Crystals that contain lead: Poisson's ratio and minimum direct gap

The Poisson's ratio and minimum direct gap given here for 6 crystals that contain lead come from rVV10 calculations in VASP. Mean atomic masses follow from the formulas, not from the calculations.

| crystal | structure | Poisson's ratio | mean atomic mass (u) | minimum direct gap (eV) |
|---|---|---|---|---|
| PbTe | rock salt | 0.25 | 167 | 0.8 |
| Pb3I5Br | P3m1 | 0.32 | 148 | 2.0 |
| PbS | rock salt | 0.27 | 120 | 0.4 |
| HfPbO3 | cubic perovskite | 0.28 | 87 | 2.4 |
| SnPbO3 | cubic perovskite | 0.27 | 75 | 1.9 |
| PbZrO3 | cubic perovskite | 0.29 | 69 | 2.3 |

Poisson's ratio and minimum direct gap tend to rise together: a higher Poisson's ratio mostly means a larger minimum direct gap. Pb3I5Br and HfPbO3 run against the tendency. Pb3I5Br has the higher Poisson's ratio, 0.32 against 0.28, yet the smaller minimum direct gap, 2.0 eV against 2.4 eV.